Overview of the calculated mean nearest-neighbour distances of crystals of three elements

For 9 crystals of three elements, the mean nearest-neighbour distances were calculated with r2SCAN+rVV10. The calculations were performed with VASP, and the results are collected in the table. The column for the mean atomic mass contains no calculated results, since this quantity is determined by the formula.

```
crystal  structure  mean atomic mass (u)  mean nearest-neighbour distance (Å)
GaBAs2       P-6m2                    58                                 2.17
ZrSnO4        Cmmm                    46                                 2.07
Al2PN        P-3m1                    25                                 2.20
Al2SeS         R3m                    41                                 2.38
HfTaTe4       P2/m                   145                                 2.82
Mg2Sc6O      Fm-3m                    37                                 2.45
TaVC2          P-6                    64                                 2.06
Ge2SnC        P3m1                    69                                 2.17
HfGe3O8       Cmmm                    44                                 1.91
```

Of the crystals listed, HfTaTe4 has the largest mean nearest-neighbour distance (2.82 Å) and HfGe3O8 the smallest mean nearest-neighbour distance (1.91 Å). For the crystals in the table, the mean nearest-neighbour distance gives no clear indication of the mean atomic mass.